Crystals that contain hafnium: elastic constant C12, mean nearest-neighbour distance and minimum direct gap

The elastic constant C12, mean nearest-neighbour distance and minimum direct gap of 11 crystals that contain hafnium are shown below. They were computed with VASP at the PBEsol level.

```
crystal            structure  C12 (GPa)  mean nearest-neighbour distance (Å)  minimum direct gap (eV)
ZrHfSiGeO8               I-4        192                                 1.79                     4.46
Hf3Sn3N8                  R3         85                                 2.04                     1.18
HfC              zinc blende        164                                 2.16                     0.19
Sr2ZrHfO6               P4/m         94                                 2.18                     3.56
HfSn2O6               I4/mmm        276                                 2.19                     1.00
Rb2Hf2O5              P4/mmm        136                                 2.21                     1.86
HfNiGe          half-Heusler        102                                 2.50                     1.20
ZrHfS4                 I-4m2         35                                 2.51                     0.62
SrHfS3                  P3m1         79                                 2.61                     1.60
SrHfS3      cubic perovskite         39                                 2.66                     1.00
KHfPBr2                P-6m2         59                                 2.71                     1.05
```

The elastic constant C12 and the mean nearest-neighbour distance tend to move in opposite directions. A higher elastic constant C12 usually goes with a smaller mean nearest-neighbour distance. Compare HfSn2O6 and Hf3Sn3N8. The elastic constant C12 is 276 GPa for HfSn2O6 and 85 GPa for Hf3Sn3N8. The mean nearest-neighbour distance is 2.19 Å for HfSn2O6 and 2.04 Å for Hf3Sn3N8. So HfSn2O6 has the higher elastic constant C12 but the larger mean nearest-neighbour distance. Among these crystals, the elastic constant C12 is highest for HfSn2O6 and lowest for ZrHfS4. The values are 276 GPa and 35 GPa.